For 15 films that contain potassium, the table gives the band gap, electron affinity and ionisation energy as calculated with r2SCAN using VASP 6.6.1. The crystal structures were relaxed with PBE beforehand.

| crystal | crystal structure | film | band gap (eV) | electron affinity (eV) | ionisation energy (eV) |
|---|---|---|---|---|---|
| KAlMo2O8(10-10) | P-3m1 | 9.7 Å | 0.7 | 5.84 | 6.537 |
| K2PtF6(10-10) | P-3m1 | 5.1 Å | 2.9 | 3.17 | 6.028 |
| KYS2(11-20) | R-3m | 6.1 Å | 2.2 | 2.27 | 4.462 |
| K3P(0001) | P6_3/mmc | 10.1 Å | 0.5 | 1.55 | 2.059 |
| KI(110) | CsCl type | 9.2 Å | 3.7 | 1.53 | 5.224 |
| K2IBr(110) | P4/mmm | 14.8 Å | 4.0 | 1.50 | 5.509 |
| KNaSe(100) | Pnma | 8.1 Å | 2.1 | 1.43 | 3.572 |
| KCaCO3F(11-20) | P-6m2 | 12.9 Å | 4.6 | 1.43 | 6.053 |
| K2Si2Pb2O7(10-10) | P-3 | 14.9 Å | 3.5 | 1.43 | 4.916 |
| CsKO(11-20) | – | 8 Å, K at the surface | 0.7 | 1.10 | 1.758 |
| KClO3(100) | Pnma | 13.8 Å | 5.8 | 0.98 | 6.803 |
| KCl(110) | CsCl type | 16.3 Å | 5.1 | 0.80 | 5.853 |
| KBH4(110) | F-43m | 11.9 Å | 6.0 | 0.71 | 6.752 |
| K2HCl(11-20) | R-3m | 6.4 Å | 3.4 | 0.60 | 4.022 |
| KF(001) | – | 14 Å, K at the surface | 6.0 | 0.33 | 6.339 |

In most cases, a crystal with a larger band gap also has a higher ionisation energy. KI(110) runs against this: its band gap is larger than that of KAlMo2O8(10-10) (3.7 eV against 0.7 eV), yet its ionisation energy is lower (5.224 eV against 6.537 eV). At 6.803 eV, the ionisation energy of KClO3(100) is the highest in the table. That of CsKO(11-20), at 1.758 eV, is the lowest.